Computed bulk modulus and elastic constant C33 for a set of crystals of space group I4_1/amd that contain oxygen

For 11 crystals of space group I4_1/amd that contain oxygen, the table gives the bulk modulus and elastic constant C33 as calculated with MACE-MPA-0. The calculations were run in MACE. The mean atomic mass follows from the formula of each crystal, so it is known before any calculation is run.

```
crystal  mean atomic mass (u)  bulk modulus (GPa)  C33 (GPa)
ScSbO4                     38                 150     304.80
HfSiO4                     45                 219     493.44
BaLi2O2                    37                  56     125.88
TaGaO4                     52                 233     455.30
LaNO4                      36                  90     318.05
ZnAu2O4                    75                  61      54.19
TaAlO4                     45                 236     390.21
MnZnO2                     38                 170     239.38
ScAsO4                     31                 140     328.39
TaBO4                      43                 262     636.75
LaAsO4                     46                 110     264.13
```

The bulk modulus ranges from 56 GPa for BaLi2O2 to 262 GPa for TaBO4. As a general tendency, the elastic constant C33 and the bulk modulus rise together: crystals whose elastic constant C33 is higher usually have a higher bulk modulus. MnZnO2 and LaNO4 are one counterexample. The elastic constant C33 of LaNO4 (318.05 GPa) is higher than that of MnZnO2 (239.38 GPa), but the bulk modulus of LaNO4 (90 GPa) is lower than that of MnZnO2 (170 GPa). Taken together, the 3 crystals in the table that contain tantalum have a mean bulk modulus of 244 GPa. For the other crystals, the mean is 124 GPa.